The values in this table were calculated, not taken from elsewhere: Young's modulus, elastic constant C11 and elastic constant C13 for 11 crystals of space group I-4m2, from MACE-MPA-0 runs in MACE 0.3.16.

| crystal | Young's modulus (GPa) | C11 (GPa) | C13 (GPa) |
|---|---|---|---|
| AlCu2Pt | 140.60 | 210.27 | 144.99 |
| ErNiRuSi2 | 177.00 | 219.83 | 119.17 |
| ErFeNiSi2 | 190.73 | 231.19 | 102.69 |
| Ga3Sb2As | 68.55 | 91.87 | 40.04 |
| BaCoPtAs2 | 60.01 | 112.70 | 45.20 |
| CeCuAgGe2 | 108.43 | 141.53 | 65.13 |
| TaInSi2O8 | 213.30 | 365.35 | 151.30 |
| Zn4HgS5 | 71.20 | 110.47 | 56.02 |
| NbAl2Ir | 148.42 | 218.28 | 155.42 |
| Al4GaP5 | 113.23 | 162.10 | 74.76 |
| AlGa2As3 | 87.82 | 126.15 | 57.01 |

Crystals with a higher Young's modulus mostly had a higher elastic constant C11 as well. One exception was Ga3Sb2As: its Young's modulus was higher than that of BaCoPtAs2 (68.55 GPa against 60.01 GPa), yet its elastic constant C11 was lower (91.87 GPa against 112.70 GPa). Averaged over the 3 crystals that contain silicon, the Young's modulus was 193.68 GPa. For the others the mean was 99.78 GPa.